## Table of elastic constant C13 and maximum zone-centre phonon frequency without LO shift for crystals that contain zinc

Calculated quantities: elastic constant C13 and maximum zone-centre phonon frequency without LO shift. Set: 13 crystals that contain zinc. Method: PBE. Program: Quantum ESPRESSO.

```
crystal    structure  C13 (GPa)  max. phonon at Γ, no LO shift (cm⁻¹)
ZnIn2Se4         I-4       21.4                                   202
Zn2TeSe         P3m1       27.4                                   199
ZnSe        wurtzite       31.3                                   204
ZnS         wurtzite       36.5                                   323
MgZn2HgS4       P3m1       39.1                                   368
Zn2CdHgS4       P3m1       39.6                                   318
MgZn2CdS4       P3m1       40.6                                   368
LaZnPO        P4/nmm       42.6                                   437
ZnPbS2          R-3m       49.0                                   258
MgZnCdO3        P3m1       69.0                                   568
ZnSiN2          P3m1       78.0                                   989
ZnF2          rutile       82.8                                   484
ZnO         wurtzite       95.3                                   513
```

The highest maximum zone-centre phonon frequency without LO shift in the table belongs to ZnSiN2 (989 cm⁻¹), the lowest to Zn2TeSe (199 cm⁻¹). Crystals with a higher elastic constant C13 mostly have a higher maximum zone-centre phonon frequency without LO shift as well.

Compare ZnPbS2 (elastic constant C13 49.0 GPa, maximum zone-centre phonon frequency without LO shift 258 cm⁻¹) with MgZn2HgS4 (elastic constant C13 39.1 GPa, maximum zone-centre phonon frequency without LO shift 368 cm⁻¹). Here the crystal with the higher elastic constant C13 has the lower maximum zone-centre phonon frequency without LO shift. ZnF2 and MgZnCdO3 also run counter to the tendency. Of the two, ZnF2 has the higher elastic constant C13 (82.8 GPa versus 69.0 GPa), while its maximum zone-centre phonon frequency without LO shift is lower (484 cm⁻¹ versus 568 cm⁻¹). For ZnO 513 cm⁻¹, ZnS 323 cm⁻¹, ZnSe 204 cm⁻¹, which differ only in one element taken from successive periods of the same group, each step down the group lowers the maximum zone-centre phonon frequency without LO shift. Synthesizability is outside the scope of these calculations, and some of the crystals exist only on paper.